For 6 point defects in crystals that contain aluminium, we calculated the substitution energy and distance to the site's neighbours with GAM in VASP, and the results are listed in the table.

| crystal | crystal structure | defect | substitution energy (eV) | mean distance to neighbours (Å) |
|---|---|---|---|---|
| Al5Mo | R-3c | Si-doped, cell of 48 atoms | -0.173 | 2.7233 |
| Al10WMo | P312 | Sn-doped, cell of 36 atoms | 1.155 | 2.8233 |
| Al2Pt | antifluorite | Fe-doped, cell of 48 atoms | 2.286 | 2.4810 |
| AlCo2Si2 | P-3m1 | Cd-doped, cell of 45 atoms | 2.784 | 2.4476 |
| Al6C3N2 | R-3m | Si-doped, cell of 44 atoms | 3.196 | 2.2797 |
| AlN | zinc blende | Zn-doped, cell of 54 atoms | 3.471 | 2.0441 |

In most cases, going to a crystal with a higher substitution energy brings a smaller distance to the site's neighbours. Sn-doped Al10WMo and Si-doped Al5Mo run against this: Sn-doped Al10WMo has the higher substitution energy (1.155 eV against -0.173 eV), yet its distance to the site's neighbours is larger (2.8233 Å against 2.7233 Å). The distance to the site's neighbours runs from 2.0441 Å for Zn-doped AlN up to 2.8233 Å for Sn-doped Al10WMo.